Results for sheets that contain oxygen: energy above the bulk, layer spacing and band gap

Below are 11 sheets that contain oxygen. For each, the energy above the bulk, layer spacing and band gap were calculated with r2SCAN+D3(BJ), using the unnamed code.

\begin{tabular}{lrrrr}
\hline
crystal & form & energy above the bulk (J/m²) & layer spacing (Å) & band gap (eV) \\
\hline
LuBiS2O & 2 layers & 0.588 & 13.94 & 0.77 \\
LaYI2O2 & 2 layers & 0.266 & 9.28 & 4.10 \\
Cu2Bi2SeSO2 & 3 layers & 2.735 & 8.83 & 0.00 \\
MgMn2O8 & 3 layers & 0.335 & 5.74 & 1.92 \\
CdSn5O6 & 2 layers & 0.659 & 4.78 & 0.43 \\
ZnSn2O3 & 2 layers & 0.375 & 4.77 & 1.87 \\
ZnH2O2 & 3 layers & 0.660 & 4.54 & 3.00 \\
V2O5 & 2 layers & 0.504 & 4.38 & 2.29 \\
VMoO5 & 2 layers & 0.727 & 4.35 & 0.68 \\
LiHO & 4 layers & 0.464 & 4.14 & 4.62 \\
AgNO2 & 2 layers & 0.548 & 3.49 & 1.31 \\
\hline
\end{tabular}

Among these crystals, the energy above the bulk of Cu2Bi2SeSO2 is highest, namely 2.735 J/m². That of LaYI2O2 is lowest, namely 0.266 J/m². An inverse trend is visible. Crystals with a higher energy above the bulk mostly show a smaller band gap. ZnH2O2 is an exception. Its energy above the bulk is higher than that of ZnSn2O3 (0.660 J/m² against 0.375 J/m²). Yet its band gap, 3.00 eV, is larger than that of ZnSn2O3, 1.87 eV. Compare CdSn5O6 and ZnH2O2. Their energy above the bulk is nearly the same, 0.659 J/m² and 0.660 J/m². Their band gap, however, differs clearly: 0.43 eV and 3.00 eV.